### Summary of density of states near the Fermi level, degree of spin polarisation near the Fermi level, net spin moment per atom and volume per atom for crystals that contain carbon

Listed here are 6 crystals that contain carbon with their density of states near the Fermi level, degree of spin polarisation near the Fermi level, net spin moment per atom and volume per atom, all calculated at the PBE level using the unnamed plane-wave code.

<table>
<tr><th>crystal</th><th>structure</th><th>DOS within 0.2 eV of the Fermi level (states/eV per atom)</th><th>degree of spin polarisation (%)</th><th>net moment per atom (μB)</th><th>volume per atom (Å³)</th></tr>
<tr><td>TaCrC2</td><td>P4/mmm</td><td>0.52</td><td>44</td><td>0.543</td><td>10.3</td></tr>
<tr><td>CaNi3C</td><td>Pm-3m</td><td>0.98</td><td>17</td><td>0.074</td><td>12.4</td></tr>
<tr><td>Al2Fe3Mo3C2</td><td>P-4m2</td><td>0.81</td><td>20</td><td>0.507</td><td>12.7</td></tr>
<tr><td>Pr3CdC</td><td>Pm-3m</td><td>4.12</td><td>76</td><td>1.433</td><td>25.7</td></tr>
<tr><td>Ca3VAs2C</td><td>P-6m2</td><td>0.57</td><td>24</td><td>0.331</td><td>22.5</td></tr>
<tr><td>Pr3AlC</td><td>Pm-3m</td><td>4.05</td><td>83</td><td>1.226</td><td>24.8</td></tr>
</table>

Crystals with a larger volume per atom tend to have a higher density of states near the Fermi level as well. The tendency does not hold for Ca3VAs2C against CaNi3C: the volume per atom is larger for Ca3VAs2C (22.5 Å³ against 12.4 Å³), whereas its density of states near the Fermi level is lower (0.57 states/eV per atom against 0.98 states/eV per atom). The largest volume per atom belongs to Pr3CdC (25.7 Å³), the smallest volume per atom to TaCrC2 (10.3 Å³).